### Log entry: longitudinal speed of sound, transverse speed of sound and elastic constant C33 of crystals of space group R3m that contain phosphorus

The numbers in this table are calculated, not measured: longitudinal speed of sound, transverse speed of sound and elastic constant C33 for 18 crystals of space group R3m that contain phosphorus, from GFN1-xTB runs in tblite.

\begin{tabular}{lrrr}
\hline
crystal & longitudinal speed of sound (km/s) & transverse speed of sound (km/s) & C33 (GPa) \\
\hline
Al3GaAs3P & 5.276 & 2.852 & 121.24 \\
Al4Ga3As3P4 & 5.601 & 3.111 & 126.72 \\
GaIn4AsP4 & 4.575 & 2.273 & 117.47 \\
In7As5P2 & 3.830 & 1.744 & 88.14 \\
B5As2P3 & 9.219 & 5.792 & 367.90 \\
Ga5As2P3 & 5.104 & 2.881 & 124.76 \\
Al2Ga5As6P & 4.527 & 2.528 & 94.15 \\
In4AsP2N & 3.977 & 1.753 & 102.02 \\
Al4GaP5 & 6.843 & 3.868 & 135.03 \\
Ga5SbAs3P & 4.365 & 2.305 & 112.94 \\
Al4SbAsP2 & 5.173 & 2.212 & 127.82 \\
Ga7As2P5 & 5.239 & 2.929 & 125.75 \\
Al3Ga2AsP4 & 6.046 & 3.401 & 130.63 \\
Al4AsP3 & 6.603 & 3.646 & 132.55 \\
Al3In2As3P2 & 4.441 & 1.855 & 115.28 \\
Al8As4P3N & 5.846 & 3.075 & 120.77 \\
Al5As2P3 & 6.235 & 3.395 & 130.62 \\
Al4In3As3P4 & 4.777 & 2.313 & 103.89 \\
\hline
\end{tabular}

The elastic constant C33 runs from 88.14 GPa for In7As5P2 up to 367.90 GPa for B5As2P3. On the whole, crystals with a higher longitudinal speed of sound also have a higher elastic constant C33, though not every pair follows this. Compare Al8As4P3N with Al4SbAsP2: longitudinal speed of sound is 5.846 km/s and 5.173 km/s, elastic constant C33 is 120.77 GPa and 127.82 GPa. So Al8As4P3N has the higher longitudinal speed of sound but the lower elastic constant C33. Where only one element changes down a group, the elastic constant C33 goes down every time: B5As2P3 367.90 GPa, Al5As2P3 130.62 GPa, Ga5As2P3 124.76 GPa.